Computed Poisson's ratio, static permittivity and refractive index in crystals of space group P3m1

I ran PBE calculations in the unnamed plane-wave code for 9 crystals of space group P3m1. The table gives the resulting Poisson's ratio, static permittivity and refractive index for each of them.

```
crystal   Poisson's ratio  static relative permittivity  long-wavelength refractive index
YAlP2              0.4357                            12                             2.932
ScAlP2             0.3824                            13                             2.962
Mg6TeSe5           0.3425                             8                             2.203
Mg3TeS2            0.3374                             8                             2.166
MgZnO2             0.3364                             8                             1.950
ScGa5N6            0.2892                            12                             2.498
Al3AsP2            0.2583                            11                             2.922
Al3As2P            0.2552                            11                             2.998
GaAlN2             0.2477                            10                             2.282
```

No crystal in the table has a Poisson's ratio above that of YAlP2 (0.4357) or below that of GaAlN2 (0.2477). In this table, Poisson's ratio and static permittivity are not related in any clear way.